# Surface energy, electron affinity, minimum direct gap and ionisation energy of films with (11-20) faces

Listed below are 10 films with (11-20) faces together with their surface energy, electron affinity, minimum direct gap and ionisation energy. All values were calculated with PBEsol using GPAW.

```
crystal,crystal structure,film,surface energy (J/m²),electron affinity (eV),minimum direct gap (eV),ionisation energy (eV)
ScAlN2(11-20),R-3m,7.6 Å,2.97,3.08,0.84,3.708
AlP(11-20),wurtzite,5.8 Å,0.97,4.56,1.48,5.792
CaCd2As2(11-20),P-3m1,6.6 Å,0.76,4.18,0.19,4.374
AlIn2AsP2(11-20),P3m1,4.1 Å,0.56,3.72,1.96,5.518
InAs(11-20),wurtzite,12.9 Å,0.49,4.27,0.71,4.977
In2SbAs(11-20),R3m,4.5 Å,0.40,3.71,1.49,4.968
CdTe(11-20),wurtzite,6.9 Å,0.26,3.62,1.86,5.476
Mg2AsCl(11-20),R3m,6.5 Å,0.25,3.99,0.65,4.636
Hg2PBr(11-20),R3m,8.6 Å,0.10,4.13,1.18,5.313
Hg2TeS(11-20),P3m1,8.8 Å,0.10,4.46,0.90,5.338
```

In general, the minimum direct gap is larger where the ionisation energy is higher. Hg2TeS(11-20) and In2SbAs(11-20) go against this. Although the ionisation energy of Hg2TeS(11-20) (5.338 eV) is higher than that of In2SbAs(11-20) (4.968 eV), a smaller minimum direct gap is obtained for Hg2TeS(11-20): 0.90 eV against 1.49 eV.

A further exception is seen for AlP(11-20) and CdTe(11-20), where AlP(11-20) has the higher ionisation energy (5.792 eV vs. 5.476 eV) while its minimum direct gap, 1.48 eV, is smaller than that of CdTe(11-20), 1.86 eV. InAs(11-20) and In2SbAs(11-20) have nearly the same ionisation energy (4.977 eV and 4.968 eV) but clearly different minimum direct gap values (0.71 eV and 1.49 eV). The ionisation energy of AlP(11-20), 5.792 eV, is the highest value in the table. At the other end, 3.708 eV is obtained for ScAlN2(11-20).